Maximum shift of a host atom and outward shift of the neighbours in a set of aluminium vacancies

The maximum shift of a host atom and outward shift of the neighbours tabulated here were calculated for 18 aluminium vacancies. The calculations used PBEsol and were run in the unnamed plane-wave code.

| crystal | crystal structure | defect | max. shift of a host atom (Å) | mean outward shift of neighbours (Å) |
|---|---|---|---|---|
| Al2Ga3SbAs4 | R3m | Al vacancy (next to 4 As), cell of 29 atoms | 0.28 | -0.212 |
| Al2AsP | Pmn2_1 | Al vacancy (next to 3 As and 1 P), cell of 31 atoms | 0.21 | -0.178 |
| Al4Cu9 | P-43m | Al vacancy (11-fold site), cell of 51 atoms | 0.34 | -0.103 |
| Al7Cu | P2/m | Al vacancy (site 4 of 5), cell of 31 atoms | 0.07 | -0.046 |
| Al4Ag3 | I4/mmm | Al vacancy (next to 4 Ag and 8 Al), cell of 34 atoms | 0.06 | -0.046 |
| Al2CoCu | P4/mmm | Al vacancy, cell of 31 atoms | 0.13 | -0.040 |
| TiNbAl6 | C2/m | Al vacancy (next to 8 Al, 1 Nb and 3 Ti), cell of 23 atoms | 0.13 | -0.040 |
| Hf6Al2CN | C2/m | Al vacancy, cell of 29 atoms | 0.09 | -0.027 |
| Al10Ni3Rh2 | P4/mmm | Al vacancy (next to 6 Al and 4 Ni), cell of 29 atoms | 0.28 | -0.025 |
| Nb2AlC | P6_3/mmc | Al vacancy, cell of 31 atoms | 0.07 | -0.013 |
| Al4CuPt | R-3m | Al vacancy (10-fold site), cell of 23 atoms | 0.13 | 0.004 |
| AlRh | CsCl type | Al vacancy, cell of 31 atoms | 0.06 | 0.014 |
| Ba2TaAlO6 | Fm-3m | Al vacancy, cell of 39 atoms | 0.09 | 0.091 |
| SrAl2 | cubic Laves | Al vacancy, cell of 47 atoms | 0.12 | 0.095 |
| AlTlNi6N2 | P4/mmm | Al vacancy, cell of 39 atoms | 0.11 | 0.096 |
| Al2GaN3 | P3m1 | Al vacancy (site 1 of 4), cell of 47 atoms | 0.25 | 0.215 |
| Ga3AlN4 | P3m1 | Al vacancy, cell of 31 atoms | 0.25 | 0.231 |
| Al2GaIn3N6 | Cm | Al vacancy, cell of 35 atoms | 0.41 | 0.361 |

The 4 crystals that contain gallium have a mean maximum shift of a host atom of 0.30 Å, against 0.14 Å for the rest. The maximum shift of a host atom and the outward shift of the neighbours do not appear to be related in any consistent way here.